### Calculated band gap and electron affinity of films with (001) faces

The table below covers 8 films with (001) faces. For each one it gives the band gap and electron affinity as I computed them with r2SCAN in VASP. Before these calculations, the geometries had already been relaxed with PBEsol.

```json
[
  {"crystal": "TiO2(001)", "crystal structure": "rutile", "film": "5.9 Å", "band gap (eV)": 3.099, "electron affinity (eV)": 4.1},
  {"crystal": "TaNO(001)", "crystal structure": "P2_1/c", "film": "5.1 Å", "band gap (eV)": 2.277, "electron affinity (eV)": 4.9},
  {"crystal": "Ge3Sn2O10(001)", "crystal structure": "–", "film": "7 Å, Sn at the surface", "band gap (eV)": 0.601, "electron affinity (eV)": 5.3},
  {"crystal": "PbS(001)", "crystal structure": "rock salt", "film": "14.7 Å", "band gap (eV)": 0.985, "electron affinity (eV)": 3.4},
  {"crystal": "SiO2(001)", "crystal structure": "rutile", "film": "4.0 Å", "band gap (eV)": 2.707, "electron affinity (eV)": 4.6},
  {"crystal": "AgCl(001)", "crystal structure": "rock salt", "film": "10.9 Å", "band gap (eV)": 1.603, "electron affinity (eV)": 4.0},
  {"crystal": "LiGaO2(001)", "crystal structure": "I4_1/amd", "film": "8.5 Å", "band gap (eV)": 2.083, "electron affinity (eV)": 3.7},
  {"crystal": "Si(001)", "crystal structure": "diamond", "film": "6.8 Å, H-capped", "band gap (eV)": 1.898, "electron affinity (eV)": 3.6}
]
```

TiO2(001) has the largest band gap in the table at 3.099 eV, and Ge3Sn2O10(001) has the smallest band gap at 0.601 eV. The electron affinity tells you little about the band gap in this table. I don't see a consistent pattern.